# Crystals that contain aluminium: calculated longitudinal speed of sound and elastic constant C12

Below are 10 crystals that contain aluminium with their longitudinal speed of sound and elastic constant C12, as calculated using UPET with PET-OMat-S.

```
crystal,structure,longitudinal speed of sound (km/s),C12 (GPa)
AlRu,CsCl type,6.418,151
AlPd7,Fm-3m,4.523,149
TaAlCoNi,P4mm,5.364,147
Al3Ni3CuPt,P4mm,5.330,139
Y2Sc4AlN7,R3m,8.518,112
Al4NiCu3,R3,5.273,111
Al2NiCu5,R-3m,5.032,107
Al2Cu2Ag,R3m,4.734,100
ScAlAs2,P3m1,4.606,40
ScAl2GaN4,P4/mmm,9.365,35
```

In this set, knowing the longitudinal speed of sound of a crystal says little about its elastic constant C12. The highest elastic constant C12 in the table belongs to AlRu (151 GPa), the lowest to ScAl2GaN4 (35 GPa).

As a caveat, a calculation of this type cannot confirm that all of these crystals can be made. Some are known only on paper.